Elastic constant C11, elastic constant C12, Debye temperature and shear modulus for a set of crystals of the CsCl type

The table below lists the elastic constant C11, elastic constant C12, Debye temperature and shear modulus of 18 crystals of the CsCl type, as calculated with MACE-MPA-0 in MACE.

\begin{tabular}{lrrrr}
\hline
crystal & C11 (GPa) & C12 (GPa) & elastic Debye temperature (K) & shear modulus (GPa) \\
\hline
TaNb & 230.20 & 145.7 & 163.7 & 20.14 \\
YAg & 92.32 & 46.1 & 241.9 & 29.88 \\
CoGe & 214.93 & 166.7 & 271.1 & 30.77 \\
ZrRh & 190.81 & 144.8 & 239.3 & 30.92 \\
YAu & 126.48 & 60.8 & 210.4 & 32.96 \\
HfPd & 163.11 & 124.2 & 204.9 & 33.21 \\
YCu & 108.26 & 52.4 & 288.9 & 34.52 \\
YRh & 165.35 & 79.2 & 274.1 & 39.23 \\
AlPd & 170.79 & 139.5 & 319.1 & 41.14 \\
TiCo & 199.32 & 144.3 & 354.3 & 41.60 \\
HfCu & 153.85 & 104.0 & 255.8 & 46.02 \\
InRh & 172.85 & 127.1 & 273.0 & 46.77 \\
AlNi & 213.73 & 149.6 & 500.5 & 70.02 \\
GaCo & 241.30 & 146.1 & 426.0 & 76.39 \\
MnRh & 258.38 & 158.9 & 399.2 & 77.64 \\
GaRu & 308.55 & 129.6 & 404.6 & 87.03 \\
BeCo & 301.94 & 103.7 & 634.6 & 101.24 \\
FeCo & 311.93 & 162.4 & 540.6 & 111.71 \\
\hline
\end{tabular}

In general, the Debye temperature increases with the shear modulus, although the correspondence is not strict. HfCu departs from this tendency. Its shear modulus is higher than that of YCu (46.02 GPa against 34.52 GPa), yet its Debye temperature is lower (255.8 K against 288.9 K). Another such case is that of HfPd and YAg. The shear modulus of HfPd, 33.21 GPa, is higher than that of YAg, 29.88 GPa, whereas the Debye temperature of HfPd (204.9 K) is lower than that of YAg (241.9 K).